### Distance to the site's neighbours, maximum gap near the Fermi level and change in volume per atom of tin-doped crystals

The table lists distance to the site's neighbours, maximum gap near the Fermi level and change in volume per atom for 17 tin-doped crystals. All values were calculated with HSE06 in the unnamed plane-wave code.

```
crystal     crystal structure                      defect  mean distance to neighbours (Å)  max. gap near the Fermi level (eV)  change in volume (%)
MgB4                     Pnma  Sn-doped, cell of 40 atoms                           2.2872                                 0.3                  6.61
AlAgO2                   R-3m  Sn-doped, cell of 28 atoms                           2.0529                                 2.1                  5.63
SiO2                   P3_221  Sn-doped, cell of 27 atoms                           1.9118                                 6.2                  4.37
ZnS                    P6_3mc  Sn-doped, cell of 32 atoms                           2.6947                                 1.5                  3.34
ZnTe                 wurtzite  Sn-doped, cell of 36 atoms                           3.0216                                 1.1                  2.76
WSi2                   P6_222  Sn-doped, cell of 27 atoms                           2.7041                                 0.3                  2.61
SiC                       R3m  Sn-doped, cell of 40 atoms                           2.0671                                 2.7                  2.40
GaCd2AgTe4              I-42m  Sn-doped, cell of 32 atoms                           2.9062                                 0.8                  2.05
Ga2TeSe2               I4_1md  Sn-doped, cell of 40 atoms                           2.7839                                 1.3                  1.46
In2GeTe                 I-42d  Sn-doped, cell of 32 atoms                           2.7642                                 0.4                  1.38
CdAg2GeTe4              I-42m  Sn-doped, cell of 32 atoms                           2.7672                                 0.6                  1.29
ZrO2                   Pca2_1  Sn-doped, cell of 24 atoms                           2.1646                                 5.5                  0.77
Ga4CdSb4Se                R3m  Sn-doped, cell of 30 atoms                           2.6379                                 0.4                  0.11
ZnGeSb2                 I-42d  Sn-doped, cell of 32 atoms                           2.6435                                 0.3                  0.00
LiRuBi2O6              P2_1/c  Sn-doped, cell of 40 atoms                           2.3471                                 1.3                 −0.02
Ti3PbO7                P2_1/m  Sn-doped, cell of 44 atoms                           2.4089                                 2.7                 −0.41
PbTiO3                 P2_1/m  Sn-doped, cell of 30 atoms                           2.4192                                 3.5                 −1.11
```

Of all entries, Sn-doped MgB4 has the largest change in volume per atom (6.61 %) and Sn-doped PbTiO3 the smallest (−1.11 %). No clear relation between the distance to the site's neighbours and the change in volume per atom is seen in this table. For Sn-doped AlAgO2 and Sn-doped SiC, the distance to the site's neighbours is nearly identical (2.0529 Å, 2.0671 Å), while the change in volume per atom is clearly different (5.63 %, 2.40 %).